Below are 11 antimony-doped crystals with their gap between filled and empty levels, substitution energy and distance to the site's neighbours. The values come from calculations with HSE06, run in the unnamed code.

| crystal | crystal structure | defect | gap between filled and empty levels (eV) | substitution energy (eV) | mean distance to neighbours (Å) |
|---|---|---|---|---|---|
| TaBiO4 | P-1 | Sb-doped, cell of 24 atoms | 4.115 | 0.2 | 2.4595 |
| SrAgBiSe3 | P2_1/m | Sb-doped, cell of 24 atoms | 1.450 | 0.5 | 2.9216 |
| Ca3Zn2Cu2P4 | P-3m1 | Sb-doped, cell of 33 atoms | 0.611 | 0.9 | 2.5282 |
| In4CuAg3Te8 | P-4 | Sb-doped, cell of 32 atoms | 0.000 | 1.4 | 2.7353 |
| In2CuAsSe2 | I-4m2 | Sb-doped, cell of 30 atoms | 0.000 | 1.8 | 2.6768 |
| Ga2S3 | P6_1 | Sb-doped, cell of 30 atoms | 0.504 | 2.4 | 2.6026 |
| MgCu2SiS4 | Pmn2_1 | Sb-doped, cell of 32 atoms | 0.742 | 2.9 | 2.4886 |
| NbBr2O | – | Sb-doped, sheet, cell of 32 atoms | 1.210 | 4.5 | 2.2129 |
| LiTaO3 | R3c | Sb-doped, cell of 70 atoms | 5.454 | 5.6 | 1.9785 |
| AlN | wurtzite | Sb-doped, cell of 72 atoms | 3.138 | 7.3 | 2.2253 |
| ZrO2 | P2_1/c | Sb-doped, cell of 48 atoms | 1.218 | 8.2 | 2.2036 |

Most pairs of crystals follow one pattern. The one with the higher substitution energy has the smaller distance to the site's neighbours. Sb-doped In2CuAsSe2 and Sb-doped TaBiO4 go against this. The substitution energy of Sb-doped In2CuAsSe2 is higher, 1.8 eV against 0.2 eV. Yet its distance to the site's neighbours is larger, 2.6768 Å against 2.4595 Å. Crystals that contain oxygen, 4 of them, have a mean distance to the site's neighbours of 2.2136 Å. The remaining ones have a mean of 2.5969 Å. Defect energies are for neutral defects. Atoms are taken from or given to the pure elements.